This table gives calculated effective hole mass and band gap for 8 crystals that contain sulfur. The calculations used r2SCAN+D3(BJ)-ATM and were run in the unnamed code. Relaxation of the structures was done separately, with PBE+D3(BJ). Unlike the other columns, the mean atomic mass needs no calculation. The formula gives it.

```
crystal	structure	hole mass (mₑ)	mean atomic mass (u)	band gap (eV)
HfPt2S6	C2/m	1.1	85	1.0
Sn3Se2S4	P-1	0.7	71	1.1
WMo3Se3S5	Cm	0.7	72	0.8
Mo3Se2S4	Cm	0.7	64	0.8
Mo4TeSe4S3	Cm	0.9	77	0.7
Li3Al2GaS6	C2	0.6	28	2.5
Ga8Se5S3	P3m1	0.3	66	1.3
Hf3Se5S	Cm	0.3	107	0.7
```

As a rule, a larger band gap comes with a lower mean atomic mass here, with some exceptions. Sn3Se2S4 and Mo3Se2S4 go against this. Sn3Se2S4 has the larger band gap (1.1 eV against 0.8 eV), yet its mean atomic mass is higher (71 u against 64 u). Averaged over the 3 crystals that contain molybdenum, the band gap is 0.8 eV. For the others it is 1.3 eV.